We start from a table of 9 crystals of space group Pnnm. The columns give the lattice parameter c, lattice parameter b and density of states near the Fermi level, which were obtained from WC calculations run in SIESTA.

| crystal | c (Å) | b (Å) | DOS within 0.2 eV of the Fermi level (states/eV per atom) |
|---|---|---|---|
| CuAuSn2 | 4.334 | 7.2928 | 0.32 |
| CuAgSn2 | 4.317 | 7.3004 | 0.34 |
| CoCuSn2 | 3.936 | 7.0496 | 0.59 |
| NiAs2 | 3.526 | 5.7912 | 0.41 |
| Hf2CN | 3.176 | 5.4926 | 0.32 |
| RuB4 | 3.127 | 5.5456 | 0.23 |
| CoAs2 | 3.085 | 5.8627 | 0.34 |
| FeB4 | 3.008 | 5.2991 | 0.32 |
| Ti2CN | 2.974 | 5.1612 | 0.45 |

The density of states near the Fermi level ranges from 0.23 states/eV per atom for RuB4 up to 0.59 states/eV per atom for CoCuSn2. If we sort the crystals by density of states near the Fermi level, the lattice parameter b values come out in no recognisable order.